The table lists the Debye temperature, Poisson's ratio and shear modulus of 14 crystals that contain ruthenium, calculated with PET-OMAD-S in UPET 0.3.1.

| crystal | elastic Debye temperature (K) | Poisson's ratio | shear modulus (GPa) |
|---|---|---|---|
| RhRu (P4/mmm) | 552.5 | 0.226 | 200 |
| Rh3Ru (Cu3Au type) | 534.1 | 0.232 | 188 |
| Ti3RuOs2 (P-3m1) | 419.4 | 0.283 | 114 |
| TiTaAl2Ru4 (R-3m) | 460.0 | 0.278 | 114 |
| AlRu4Si3 (Im-3m) | 520.8 | 0.293 | 114 |
| Al2Ru3Si (P-3m1) | 517.1 | 0.286 | 111 |
| AlGaRu2 (Heusler) | 443.6 | 0.304 | 93 |
| TiTaRu2 (Heusler) | 343.5 | 0.351 | 77 |
| RuSb2 (Pnnm) | 337.0 | 0.242 | 72 |
| LaRu2Si2 (I4/mmm) | 374.3 | 0.282 | 65 |
| TaRuSb (half-Heusler) | 279.1 | 0.363 | 58 |
| YRu2Ge2 (I4/mmm) | 334.1 | 0.318 | 56 |
| AlAgPtRu (F-43m) | 287.7 | 0.376 | 54 |
| InRuPb (Imma) | 219.2 | 0.341 | 36 |

- As a tendency, crystals with a higher shear modulus also showed a higher Debye temperature.
- Ti3RuOs2 and Al2Ru3Si went against this. Ti3RuOs2 had the higher shear modulus, 114 GPa against 111 GPa, but its Debye temperature, 419.4 K, was lower than the 517.1 K of Al2Ru3Si.
- The lowest Debye temperature in the table belonged to InRuPb (219.2 K), the highest to RhRu (552.5 K).